Table of distance to the site's neighbours and change in volume per atom: point defects in crystals that contain cadmium

We calculated distance to the site's neighbours and change in volume per atom for 7 point defects in crystals that contain cadmium with PBE+D4, running CP2K 2026.2. The values follow.

```
crystal,crystal structure,defect,mean distance to neighbours (Å),change in volume (%)
Cd4TeSe2S,Pmm2,12.5% P,2.501,-0.9
Cd4TeS3,P-43m,"P-doped, cell of 32 atoms",2.516,-0.1
Cd4SeS3,P3m1,25% In,2.617,4.4
Cd3Hg2Te5,R3m,11.1% Ga,2.733,-0.4
HgCdSe2,P3m1,"Sb-doped, cell of 36 atoms",2.762,0.9
Cd5Te4Se,R3m,8.33% Sb,2.767,-0.1
AlCd2AgTe4,Pmm2,"Bi-doped, cell of 32 atoms",2.788,-0.2
```

The change in volume per atom is largest for Cd4SeS3 with 25% In and smallest for Cd4TeSe2S with 12.5% P. Across these crystals, change in volume per atom and distance to the site's neighbours appear unrelated.